Lattice parameter a and density in crystals of space group Fm-3m that contain palladium from calculations

This table lists the lattice parameter a and density of 7 crystals of space group Fm-3m that contain palladium. The values were calculated with PET-OMAD-S in UPET. Unlike the other values, the mean atomic mass is not a result of the calculations. It is taken from the formula.

| crystal | mean atomic mass (u) | a (Å) | density (g/cm³) |
|---|---|---|---|
| Cs2PdF6 | 54.03 | 8.98 | 4.463 |
| Rb2PdCl6 | 54.45 | 9.86 | 3.393 |
| Cs2PdCl6 | 64.99 | 10.17 | 3.692 |
| Cu6AuPd | 85.58 | 7.36 | 11.391 |
| LiPd7 | 93.99 | 7.69 | 10.966 |
| Cs2PdBr6 | 94.63 | 10.57 | 4.796 |
| Pd6SnPb | 120.55 | 8.01 | 12.460 |

Pd6SnPb has a density of 12.460 g/cm³. This is the highest density in the table. Rb2PdCl6 has the lowest density, at 3.393 g/cm³. When the density is higher, the mean atomic mass is usually higher too.

One exception can be seen when Cu6AuPd is compared with Cs2PdBr6. Cu6AuPd has the higher density, 11.391 g/cm³ against 4.796 g/cm³. But its mean atomic mass is lower, 85.58 u against 94.63 u. Cs2PdBr6 is less dense than Cu6AuPd. This happens although the atoms of Cs2PdBr6 are heavier. Its volume per atom of 32.766 Å³ is larger than the 12.476 Å³ of Cu6AuPd. That volume difference is the whole explanation. One element changes down its group in the series Cs2PdF6 4.463 g/cm³, Cs2PdCl6 3.692 g/cm³, Cs2PdBr6 4.796 g/cm³. The density neither increases nor decreases all the way.